This table gives the maximum atomic spin moment and defect formation energy of 8 point defects in crystals that contain germanium. The figures were calculated, using PBEsol within ABINIT 10.8.3.

```
crystal     crystal structure                                      defect  max. spin moment of an atom (μB)  defect formation energy (eV)
SiGeN2O                  P2_1                Si vacancy, cell of 29 atoms                             0.850                          13.2
HfSi4GeN8                 I-4                Si vacancy, cell of 27 atoms                             0.692                          10.4
SiGe2SnO8                Immm                Ge vacancy, cell of 35 atoms                             0.552                          11.3
SiGe3Sn2N8               C2/m  Ge vacancy (6-fold site), cell of 27 atoms                             0.491                           6.8
Si3Ge3N8                  P-6                Ge vacancy, cell of 27 atoms                             0.439                           9.4
Ge2SiN4                 I-42d                Si vacancy, cell of 27 atoms                             0.346                          10.8
Si5GeN8                    Pm   N vacancy (site 2 of 8), cell of 27 atoms                             0.208                           5.4
Si4GeSnN8                  Pm   N vacancy (site 1 of 8), cell of 27 atoms                             0.128                           2.4
```

The defect formation energy and the maximum atomic spin moment tend to rise together: a higher defect formation energy mostly goes with a larger maximum atomic spin moment. Compare the Si vacancy in Ge2SiN4 with the Ge vacancy in SiGe3Sn2N8. The defect formation energy is 10.8 eV for the Si vacancy in Ge2SiN4 and 6.8 eV for the Ge vacancy in SiGe3Sn2N8, so the Si vacancy in Ge2SiN4 has the higher defect formation energy, but its maximum atomic spin moment is smaller: 0.346 μB against 0.491 μB. The maximum atomic spin moment ranges from 0.128 μB for the N vacancy in Si4GeSnN8 up to 0.850 μB for the Si vacancy in SiGeN2O. The energies below are for neutral defects, where atoms are exchanged with the pure elements.